# Crystals of space group R-3m: band gaps

The table below gives band gaps for 8 crystals of space group R-3m, calculated with r2SCAN using VASP. No calculation went into the mean atomic mass. It is derived from the formula of each crystal.

```
crystal    band gap (eV)  mean atomic mass (u)
Pt3Sn2Se2           0.00                140.09
LaAgS2              2.60                 77.72
Te2S3               0.00                 70.28
Ga                  0.00                 69.72
Na2IBr              4.06                 63.20
Na2ICl              3.88                 52.08
Na2IF               2.52                 47.97
AlNi                0.00                 42.84
```

The band gap and the mean atomic mass do not follow each other in any clear way here. Moving one element down a group of the periodic table while keeping the rest fixed gives Na2IF 2.52 eV, Na2ICl 3.88 eV, Na2IBr 4.06 eV. The band gap grows at every step. On average, the band gap is 3.49 eV for the 3 crystals that contain sodium, and 0.52 eV for the rest.